### Crystals with the Heusler structure that contain copper, elastic constant C44 and volume per atom

This entry collects 9 crystals with the Heusler structure that contain copper. For each one I list the elastic constant C44 and volume per atom, calculated in SevenNet at the SevenNet-l3i5 level.

```
crystal  C44 (GPa)  volume per atom (Å³)
CoCu2Ru     117.85                 12.56
CuPd2Ge      46.95                 14.35
YInCu2       28.68                 18.36
Ni2CuSn      69.83                 13.30
MgScCu2      34.39                 16.06
LuYCu2       24.07                 20.23
ErYCu2       23.84                 20.64
NiCu2Pb      26.36                 14.97
AlNiCu2      99.76                 12.01
```

On the whole the volume per atom falls as the elastic constant C44 rises, with some exceptions. One exception is CoCu2Ru: its elastic constant C44 is higher than that of AlNiCu2 (117.85 GPa against 99.76 GPa), yet its volume per atom is larger (12.56 Å³ against 12.01 Å³).

I get the smallest volume per atom for AlNiCu2 (12.01 Å³) and the largest volume per atom for ErYCu2 (20.64 Å³). Taking only the 3 crystals that contain yttrium, I get a mean volume per atom of 19.74 Å³. The others give 13.88 Å³.